The table below lists the maximum atomic spin moment, outward shift of the neighbours and defect formation energy of 6 point defects in crystals that contain cobalt, all calculated with PBEsol in VASP.

| crystal | crystal structure | defect | max. spin moment of an atom (μB) | mean outward shift of neighbours (Å) | defect formation energy (eV) |
|---|---|---|---|---|---|
| Al2CoNi3 | P4mm | Al-on-Ni antisite (site 1 of 3), cell of 24 atoms | 0.414 | 0.055 | −0.306 |
| FeCo3 | Cu3Au type | Fe vacancy, cell of 31 atoms | 2.551 | −0.052 | 2.139 |
| FeCo2Ni4Pt | P-4m2 | Co-on-Fe antisite, cell of 32 atoms | 2.691 | −0.008 | 0.159 |
| AlCoNiRu | F-43m | Ni-on-Co antisite, cell of 32 atoms | 1.015 | 0.001 | −0.330 |
| Al2CoIr | P4/mmm | Ir-on-Al antisite, cell of 32 atoms | 0.516 | 0.014 | 2.843 |
| Al3FeCo2Ni2 | I4mm | Co-on-Al antisite (site 1 of 3), cell of 32 atoms | 2.729 | −0.014 | 1.530 |

The maximum atomic spin moment ranges from 0.414 μB for the Al-on-Ni antisite in Al2CoNi3 up to 2.729 μB for the Co-on-Al antisite in Al3FeCo2Ni2. Crystals with a larger outward shift of the neighbours tend to have a smaller maximum atomic spin moment, although the trend is not strict. Look at the Co-on-Fe antisite in FeCo2Ni4Pt and the Fe vacancy in FeCo3 to see that the rule is not strict: the Co-on-Fe antisite in FeCo2Ni4Pt has a larger outward shift of the neighbours (−0.008 Å against −0.052 Å), but a larger maximum atomic spin moment (2.691 μB against 2.551 μB). Averaged over the 3 crystals that contain iron, the maximum atomic spin moment is 2.657 μB. For the remaining crystals the average is 0.648 μB. The defects are taken as neutral. Their energies are given for atoms exchanged with the pure elements.